The shear moduli of crystals that contain gallium as calculated

I used SevenNet with SevenNet-0 to calculate the shear moduli of 13 crystals that contain gallium. The table collects the results. Unlike the other columns, the mean atomic mass comes from the formula, not from the calculations.

```
crystal      structure  shear modulus (GPa)  mean atomic mass (u)
Sc2AlGaN4           Cm                  120                    30
ScGa3N4          Pm-3m                  123                    39
GaCuO2             R3m                   21                    41
Al3GaCd2S8          C2                   20                    45
Ga6AsN5           P31m                   46                    47
La2AlGaO6          R-3                   77                    47
GaCuS2            P3m1                   22                    49
GaIn7N8           Pmm2                   51                    62
GaWS4             C2/m                   28                    64
Ga4Ni3            C2/m                   28                    65
Al2Ga5Sb4P3        R3m                   17                    70
GaIn4Sb3As2      I-4m2                   14                   104
GaIn2Sb3          P3m1                   13                   111
```

I find that a higher mean atomic mass usually goes with a lower shear modulus here. One deviation concerns GaIn7N8 and GaCuO2: with 62 u against 41 u, GaIn7N8 has the higher mean atomic mass, yet its shear modulus, 51 GPa, is higher than the 21 GPa of GaCuO2. Separating out the 4 crystals that contain nitrogen gives a mean shear modulus of 85 GPa for them and 27 GPa for the rest. In this table the highest shear modulus belongs to ScGa3N4, with 123 GPa, and the lowest shear modulus to GaIn2Sb3, with 13 GPa.